Table of c-axis product of resistivity and mean free path, c-axis Drude plasma energy and density for crystals of two elements

The table lists the c-axis product of resistivity and mean free path, c-axis Drude plasma energy and density of 8 crystals of two elements, calculated with PBEsol in VASP 6.6.1.

| crystal | c-axis product of resistivity and mean free path (×10⁻¹⁶ Ω m²) | c-axis Drude plasma energy (eV) | density (g/cm³) |
|---|---|---|---|
| NiRh2 (I4/mmm) | 3.90 | 7.65 | 11.679 |
| ZnPd (P4/mmm) | 7.22 | 8.98 | 10.385 |
| AlRh3 (P-6m2) | 12.62 | 3.90 | 10.260 |
| Co3Ag (P-6m2) | 11.26 | 4.98 | 9.804 |
| GaAg (WC type) | 10.24 | 7.82 | 8.919 |
| LiCu (P4/mmm) | 8.75 | 7.15 | 4.745 |
| Be5Cd (R32) | 30.87 | 4.19 | 4.253 |
| CaGa2 (R-3m) | 23.02 | 4.02 | 4.179 |

In general, the c-axis product of resistivity and mean free path is smaller where the density is higher. Compared with LiCu, AlRh3 has a higher density (10.260 g/cm³ against 4.745 g/cm³) and nevertheless a larger c-axis product of resistivity and mean free path (12.62 ×10⁻¹⁶ Ω m² against 8.75 ×10⁻¹⁶ Ω m²). NiRh2 has the highest density of all entries, 11.679 g/cm³, while CaGa2 has the lowest density, 4.179 g/cm³.